For 10 point defects in crystals that contain oxygen, the distance to the site's neighbours and change in volume per atom have been calculated with PET-MAD-S 1.6, using UPET 0.3.1. The results are collected in the table below.

```
crystal    crystal structure                      defect  mean distance to neighbours (Å)  change in volume (%)
ZrGeO4                I4_1/a                      25% Si                             1.66                  -1.4
GaInCu2O4              P-3m1  Sn-doped, cell of 32 atoms                             2.12                   2.9
MgH2SeO5                C2/c  Ga-doped, cell of 36 atoms                             2.00                  -1.9
LiCuO                 I4/mmm  Na-doped, cell of 36 atoms                             2.24                   2.6
MgAl2O4                 Cmcm                     4.17% S                             2.18                   4.8
Si3GeO8                 P2/m                     16.7% B                             1.95                   1.8
TiSiO4                  Cmmm                     6.25% F                             2.07                   0.7
HfTiO4                  Pmma                    12.5% Pd                             2.03                   0.3
Ru3WO8                   R-3                     6.25% F                             2.09                   0.9
ReMoO6                  P4mm                     4.17% F                             2.03                   0.8
```

Of the crystals in the table, MgAl2O4 with 4.17% S has the largest change in volume per atom, at 4.8 %, and Ga-doped MgH2SeO5 the smallest, at -1.9 %. A larger change in volume per atom is, for the most part, accompanied by a larger distance to the site's neighbours. This does not hold for Si3GeO8 with 16.7% B and TiSiO4 with 6.25% F. The change in volume per atom is 1.8 % for Si3GeO8 with 16.7% B and 0.7 % for TiSiO4 with 6.25% F, while the distance to the site's neighbours is 1.95 Å and 2.07 Å, so the distance to the site's neighbours of Si3GeO8 with 16.7% B is smaller.